### Sheets that contain oxygen: layer spacing, mean nearest-neighbour distance and band gap

For 6 sheets that contain oxygen, layer spacing, mean nearest-neighbour distance and band gap were calculated with optB88-vdW using SIESTA. The results are listed below.

| crystal | form | layer spacing (Å) | mean nearest-neighbour distance (Å) | band gap (eV) |
|---|---|---|---|---|
| SnO | 3 layers | 6.078 | 2.19 | 1.8 |
| MoO3 | 2 layers | 7.055 | 1.79 | 1.5 |
| FeClO | 3 layers | 7.861 | 2.08 | 0.0 |
| GaInO2 | turned 180°, O over In | 5.883 | 2.09 | 0.0 |
| FeCoO4 | 2 layers | 4.350 | 1.88 | 0.0 |
| SnO2 | 2 layers | 4.507 | 2.14 | 1.9 |

At the top of the layer spacing range is FeClO with 7.861 Å. At the bottom is FeCoO4 with 4.350 Å. In this table, mean nearest-neighbour distance and layer spacing show no clear relation. FeClO and GaInO2 have nearly the same mean nearest-neighbour distance, 2.08 Å and 2.09 Å, but clearly different layer spacing: 7.861 Å against 5.883 Å.